Point defects in crystals that contain tin: calculated change in volume per atom and distance to the site's neighbours

This table collects the calculated change in volume per atom and distance to the site's neighbours of 8 point defects in crystals that contain tin. The unnamed code serves for all calculations, which use PBEsol.

| crystal | crystal structure | defect | change in volume (%) | mean distance to neighbours (Å) |
|---|---|---|---|---|
| MoSiSn | P3_212 | 16.7% Al | −2.14 | 2.7396 |
| AuSn | NiAs type | 6.25% Si | −1.36 | 2.6647 |
| Si2Ge3Sn | Cm | P-doped, cell of 36 atoms | −0.91 | 2.3724 |
| Si7Sn | P3m1 | Ga-doped, cell of 32 atoms | 0.31 | 2.3900 |
| Cu2ZnSnSe4 | I-42m | Li-doped, cell of 40 atoms | 0.44 | 2.4760 |
| Cu2ZnSnS4 | I-42m | Pd-doped, cell of 40 atoms | 0.64 | 2.3558 |
| Cu4SnP10 | R3m | 10% Ge | 1.83 | 2.3337 |
| ZnSnP2 | I-42d | Br-doped, cell of 32 atoms | 2.43 | 2.7711 |

With 2.43 %, Br-doped ZnSnP2 reaches the largest change in volume per atom of the set. MoSiSn with 16.7% Al marks the other end with −2.14 %. The change in volume per atom and the distance to the site's neighbours show no clear relation in this table. We split the table into the 3 crystals that contain silicon and the others. Their mean change in volume per atom is −0.91 % and 0.80 %, respectively.